## Mean nearest-neighbour distance and elastic constant C13 of crystals that contain niobium

The table below lists the mean nearest-neighbour distance and elastic constant C13 of 13 crystals that contain niobium, as calculated with PBEsol in the unnamed code.

<table>
<tr><th>crystal</th><th>structure</th><th>mean nearest-neighbour distance (Å)</th><th>C13 (GPa)</th></tr>
<tr><td>Nb5Mo3</td><td>P4/mmm</td><td>2.76</td><td>140.6</td></tr>
<tr><td>Sr5Ta2Nb2O15</td><td>P-3m1</td><td>2.05</td><td>79.4</td></tr>
<tr><td>NbAl5Ni4</td><td>P4/mmm</td><td>2.51</td><td>142.9</td></tr>
<tr><td>Ti5NbC3</td><td>P31m</td><td>2.11</td><td>63.4</td></tr>
<tr><td>Nb4CN2</td><td>I-4m2</td><td>2.15</td><td>135.0</td></tr>
<tr><td>Nb4CN2</td><td>I4/mmm</td><td>2.14</td><td>135.7</td></tr>
<tr><td>HfNbGe2</td><td>P4/mmm</td><td>2.64</td><td>39.7</td></tr>
<tr><td>NbPt2Mo5</td><td>P-4m2</td><td>2.56</td><td>160.4</td></tr>
<tr><td>NbAl10W</td><td>P312</td><td>2.76</td><td>63.3</td></tr>
<tr><td>Ta2NbP3</td><td>P-3m1</td><td>2.50</td><td>163.6</td></tr>
<tr><td>TiNbAl5W</td><td>P4/mmm</td><td>2.76</td><td>88.1</td></tr>
<tr><td>TiNbC2</td><td>I4_1/amd</td><td>2.17</td><td>116.1</td></tr>
<tr><td>ZrNb3Al2C2</td><td>P3m1</td><td>2.36</td><td>108.9</td></tr>
</table>

No clear connection between the mean nearest-neighbour distance and the elastic constant C13 can be seen among these crystals.

Calculations of this kind do not show whether all of these crystals can be made, and some of them exist only on paper.